Crystals of two elements, effective electron mass and minimum direct gap

This entry collects effective electron mass and minimum direct gap of 17 crystals of two elements. We calculated everything with LDA, using GPAW 26.7.0. Structures come from an earlier relaxation with r2SCAN+D3(BJ). The column for mean atomic mass is just taken from the formula, no calculation involved.

```
crystal,structure,mean atomic mass (u),electron mass (mₑ),minimum direct gap (eV)
HgI,I4/mmm,163.75,0.19,1.9
TeI,C2/m,127.25,0.27,0.6
SbI3,R-3,125.62,0.52,2.0
AsI3,R-3,113.91,0.65,2.1
HfSe2,CdI2 type,112.14,0.42,1.3
GaTe,C2/m,98.66,0.15,0.9
TeBr2,rutile,95.80,0.38,0.5
MgI2,CdI2 type,92.70,0.23,3.4
BeI2,Ibam,87.60,0.42,4.2
GeBr4,P2_1/c,78.45,1.57,2.8
SiBr4,P2_1/c,69.54,0.55,3.9
BeBr2,Ibam,56.27,0.29,5.1
AlSe,C2/m,52.98,0.42,1.9
P2S3,P2_1/c,31.63,1.06,2.2
BeCl2,Ibam,26.64,0.37,6.4
SO2,Aea2,21.35,2.52,3.2
HCl,Cmc2_1,18.23,0.44,5.4
```

BeCl2 comes out with the largest minimum direct gap, 6.4 eV. The smallest minimum direct gap belongs to TeBr2, at 0.5 eV. On the whole, crystals with a higher mean atomic mass have a smaller minimum direct gap, though not every pair follows this. Not every pair follows it. For MgI2 the mean atomic mass is 92.70 u and for AlSe it is 52.98 u, but the minimum direct gap of MgI2 (3.4 eV) is larger than that of AlSe (1.9 eV).